Mean nearest-neighbour distance and minimum direct gap for a set of films with (11-20) faces

The table lists the mean nearest-neighbour distance and minimum direct gap of 6 films with (11-20) faces. All values were calculated with LDA in VASP.

| crystal | crystal structure | film | mean nearest-neighbour distance (Å) | minimum direct gap (eV) |
|---|---|---|---|---|
| CaZrO3(11-20) | P3m1 | 3.5 Å | 2.0215 | 3.774 |
| HgCdTe2(11-20) | P3m1 | 6.8 Å | 2.7407 | 1.396 |
| Sc2InN3(11-20) | P3m1 | 6.9 Å | 2.0271 | 1.297 |
| InAlN2(11-20) | P3m1 | 9.8 Å | 1.9083 | 1.072 |
| RbLiO(11-20) | P6_3/mmc | 3.4 Å | 2.0033 | 0.956 |
| ScInCu2O4(11-20) | P-3m1 | 4.8 Å | 1.8549 | 0.605 |

Where the mean nearest-neighbour distance is larger, the minimum direct gap is mostly larger too. Not every crystal fits. HgCdTe2(11-20) has the larger mean nearest-neighbour distance (2.7407 Å, against 2.0215 Å for CaZrO3(11-20)) but the smaller minimum direct gap (1.396 eV, against 3.774 eV). CaZrO3(11-20) has the largest minimum direct gap in the table, 3.774 eV. The smallest minimum direct gap belongs to ScInCu2O4(11-20), at 0.605 eV. Splitting the table helps here. The 3 crystals that contain indium have a mean minimum direct gap of 0.991 eV, the others one of 2.042 eV.